Table of minimum direct gaps for crystals of space group P-4m2

We calculate the minimum direct gaps of 15 crystals of space group P-4m2. We use MS2 and run the calculations in GPAW 26.7.0. The table below shows the results. r2SCAN provides the relaxed structures. The calculations here start from them. We list the mean atomic mass for comparison. It comes from the formula, not from the calculations.

```
crystal,minimum direct gap (eV),mean atomic mass (u)
Cs2K3NaTeO2,0.4,63
Si7Sn,0.8,39
Cs2K3LiTeO2,0.9,61
InBN2,0.9,38
Si7Ge,1.1,34
HfSnC2,1.3,80
HfGeO4,1.5,53
Cs2K3AgTeO2,1.6,72
HfSnO4,2.5,60
LuTaO4,2.9,70
LaTaO4,2.9,64
HfTiO4,2.9,48
HfSiO4,3.0,45
YTaO4,3.0,56
ScTaO4,3.1,48
```

In this table the minimum direct gap and the mean atomic mass show no clear relation. The minimum direct gap of ScTaO4 is 3.1 eV. This is the largest value here. The smallest value belongs to Cs2K3NaTeO2, at 0.4 eV.

The 4 crystals that contain tantalum have a mean minimum direct gap of 3.0 eV. The others have a mean of 1.5 eV. Follow one element down its group: HfSiO4 3.0 eV, HfGeO4 1.5 eV, HfSnO4 2.5 eV. The minimum direct gap does not change in one direction.